The table below lists density of states near the Fermi level and distance to the site's neighbours for 15 point defects in crystals that contain copper, calculated with PBE in VASP.

```
crystal     crystal structure                                             defect  DOS within 0.4 eV of the Fermi level (states/eV per atom)  mean distance to neighbours (Å)
Mg2CuAgSb2                R3m                         Cd-doped, cell of 24 atoms                                                       0.19                           2.9402
Cu3Sn                P6_3/mmc                         Al-doped, cell of 24 atoms                                                       0.28                           2.6654
Cu5Au2Pd               P4/mmm                                             25% Hg                                                       0.28                           2.7353
CuAg2Sn                P2_1/m  6.25% Pb, −1.2% biaxial strain in the (001) plane                                                       0.29                           3.1007
Al3Cu2                  P-3m1                                           5.56% Sn                                                       0.31                           2.8611
Cu2Sb                  P4/nmm                                             25% Sn                                                       0.32                           2.7899
Al2CuAg                   R3m                                           11.1% Au                                                       0.32                           2.8421
Cu5AuSn6                P-3m1                                           5.56% In                                                       0.35                           2.8028
LuInCu2               Heusler                                             25% Ag                                                       0.35                           2.9252
Al4CuRu                P4/mmm                                           12.5% Pt                                                       0.37                           2.6289
CuAu7                   Fm-3m                                           3.57% Ni                                                       0.37                           2.8388
Mg2ZnCu3                 R-3m                         Li-doped, cell of 24 atoms                                                       0.40                           2.4939
CuS2                     Pa-3                         Ni-doped, cell of 24 atoms                                                       0.48                           2.3542
Cu3Pt              Cu3Au type                         Rh-doped, cell of 32 atoms                                                       0.50                           2.6609
BaGa4Cu3               P4/mmm                                           16.7% Co                                                       0.52                           2.4757
```

The largest distance to the site's neighbours in the table belongs to CuAg2Sn with 6.25% Pb (3.1007 Å), the smallest to Ni-doped CuS2 (2.3542 Å). Crystals with a larger distance to the site's neighbours tend to have a lower density of states near the Fermi level, though not in every case.

For LuInCu2 with 25% Ag and Al-doped Cu3Sn the order is different: LuInCu2 with 25% Ag has the larger distance to the site's neighbours (2.9252 Å versus 2.6654 Å), while its density of states near the Fermi level (0.35 states/eV per atom) is higher than that of Al-doped Cu3Sn (0.28 states/eV per atom). A pair close in distance to the site's neighbours but not in density of states near the Fermi level is Al-doped Cu3Sn and Rh-doped Cu3Pt: distance to the site's neighbours 2.6654 Å and 2.6609 Å, density of states near the Fermi level 0.28 states/eV per atom and 0.50 states/eV per atom.